Poisson's ratio and maximum zone-centre phonon frequency without LO shift of crystals that contain nickel

Below are Poisson's ratio and maximum zone-centre phonon frequency without LO shift of 9 crystals that contain nickel. None of the values is measured. They were computed in the unnamed code with r2SCAN.

```
crystal                Poisson's ratio  max. phonon at Γ, no LO shift (cm⁻¹)
NbNiMo2 (Heusler)                 0.40                                232.17
GaNiCu (P3m1)                     0.36                                257.81
NiCuRu (P3m1)                     0.31                                273.21
NbNiSi (half-Heusler)             0.32                                302.25
TaAlNiIr (P4mm)                   0.29                                344.60
CaCoNiSi2 (I-4m2)                 0.25                                376.16
NiRuSi4 (P4/mmm)                  0.36                                395.16
NiSi (Pnma)                       0.29                                412.57
Al4Ni3Ru (P4/mmm)                 0.27                                429.11
```

Sorting by maximum zone-centre phonon frequency without LO shift roughly reverses the order by Poisson's ratio. The crystals with a higher maximum zone-centre phonon frequency without LO shift mostly show a lower Poisson's ratio. Not every pair fits. For NiRuSi4, the maximum zone-centre phonon frequency without LO shift is 395.16 cm⁻¹, higher than the 273.21 cm⁻¹ of NiCuRu. Its Poisson's ratio of 0.36 is higher than the 0.31 of NiCuRu. The Poisson's ratio spans from 0.25 for CaCoNiSi2 to 0.40 for NbNiMo2.